**Band gaps of crystals of two elements**

The following table holds calculated values. It gives the band gaps for 7 crystals of two elements. The calculations used HSEsol in VASP. Before these calculations, the structures were relaxed with another method. That method was PBE. The formula of each crystal gives its mean atomic mass. No calculation is involved in that value.

| crystal | band gap (eV) | mean atomic mass (u) |
|---|---|---|
| CO2 (P4_12_12) | 8.83 | 15 |
| Cr2F5 (C2/c) | 2.07 | 28 |
| YF3 (ReO3 type) | 9.28 | 36 |
| LiBr (rock salt) | 5.98 | 43 |
| SnO2 (P4_2/nmc) | 2.10 | 50 |
| CuBr (zinc blende) | 2.01 | 72 |
| SbAs (R3m) | 0.00 | 98 |

Crystals with a higher mean atomic mass mostly have a smaller band gap. Compare LiBr with Cr2F5. The mean atomic mass is higher for LiBr (43 u against 28 u). The band gap is larger for LiBr (5.98 eV against 2.07 eV). This runs against the tendency.